### Calculated values of outward shift of the neighbours, maximum shift of a host atom and defect formation energy: point defects in crystals that contain carbon

For each of the 15 point defects in crystals that contain carbon below, the outward shift of the neighbours, maximum shift of a host atom and defect formation energy were calculated with PET-OMAD-S, using UPET.

| crystal | crystal structure | defect | mean outward shift of neighbours (Å) | max. shift of a host atom (Å) | defect formation energy (eV) |
|---|---|---|---|---|---|
| Si11C | Pm | Si vacancy (site 8 of 11), cell of 23 atoms | 0.18 | 0.7 | 2.09 |
| TaNbC2 | P-6 | Ta vacancy (site 1 of 3), cell of 35 atoms | 0.27 | 0.7 | 8.38 |
| Si3Ge3Sn2C2 | R3m | Sn vacancy (4-fold site), cell of 29 atoms | 0.07 | 0.6 | -0.84 |
| MoSiC2 | P3m1 | Si vacancy (site 1 of 2), cell of 31 atoms | 0.19 | 0.2 | 5.88 |
| TaSi3C4 | P3m1 | Si vacancy (site 2 of 3), cell of 31 atoms | 0.20 | 0.2 | 5.92 |
| TaV2MoC4 | C2/m | C vacancy (next to 1 Mo, 2 Ta and 3 V), cell of 31 atoms | 0.10 | 0.2 | -0.55 |
| ZrTa2C3 | Pmmm | C vacancy (site 4 of 4), cell of 23 atoms | 0.09 | 0.1 | 0.71 |
| SrHfB2C2 | P-3m1 | C vacancy, cell of 23 atoms | 0.11 | 0.1 | 2.77 |
| Hf3C2N | I4/mmm | C vacancy, cell of 29 atoms | 0.08 | 0.1 | 1.87 |
| Hf2TiC3 | P-3m1 | Ti vacancy, cell of 23 atoms | 0.08 | 0.1 | 9.38 |
| ZrTiC2 | R-3m | Ti-on-Zr antisite, cell of 28 atoms | -0.07 | 0.1 | 0.14 |
| Si2GeC | P6_3mc | Ge-on-Si antisite (4-fold site), cell of 32 atoms | 0.05 | 0.1 | 0.54 |
| Zr2InC | P6_3/mmc | C vacancy, cell of 31 atoms | 0.06 | 0.1 | 3.11 |
| TiTaNbC3 | P3m1 | Nb vacancy, cell of 23 atoms | 0.02 | 0.1 | 5.84 |
| Ti3NbAl2C2 | P3m1 | Al vacancy (next to 6 Al, 3 Nb and 3 Ti), cell of 31 atoms | -0.01 | 0.1 | 2.71 |

Crystals with a larger outward shift of the neighbours generally have a larger maximum shift of a host atom as well, though not without exception. The C vacancy in SrHfB2C2 and the Sn vacancy in Si3Ge3Sn2C2 run against this trend. The outward shift of the neighbours of the C vacancy in SrHfB2C2 is larger (0.11 Å versus 0.07 Å), while its maximum shift of a host atom is smaller (0.1 Å versus 0.6 Å).

Crystals that contain titanium, of which there are 4, have a mean outward shift of the neighbours of 0.00 Å. The rest average 0.13 Å. The outward shift of the neighbours ranges from -0.07 Å for the Ti-on-Zr antisite in ZrTiC2 to 0.27 Å for the Ta vacancy in TaNbC2. All defects are taken as neutral. Their energies refer to exchange of atoms with the pure elements.